# Computed lattice parameter c and lattice parameter b of crystals of space group Ibam

The table below lists the lattice parameter c and lattice parameter b of 9 crystals of space group Ibam. All values were calculated with PBE in the unnamed code.

| crystal | c (Å) | b (Å) |
|---|---|---|
| K2MnS2 | 6.300 | 12.72 |
| Lu2Fe3Si5 | 5.323 | 11.69 |
| K2GeAs2 | 6.665 | 13.51 |
| Cs2MnS2 | 6.528 | 13.99 |
| Rb2MnS2 | 6.422 | 13.30 |
| Lu2Co3Si5 | 5.450 | 11.21 |
| Na3LiO2 | 5.861 | 11.13 |
| Lu2Ru3Si5 | 5.538 | 12.13 |
| K2NaInAs2 | 6.860 | 15.52 |

I found that a larger lattice parameter c usually went together with a larger lattice parameter b. This did not hold for Na3LiO2 and Lu2Fe3Si5. The lattice parameter c of Na3LiO2 was larger, 5.861 Å against 5.323 Å, yet its lattice parameter b was smaller, 11.13 Å against 11.69 Å.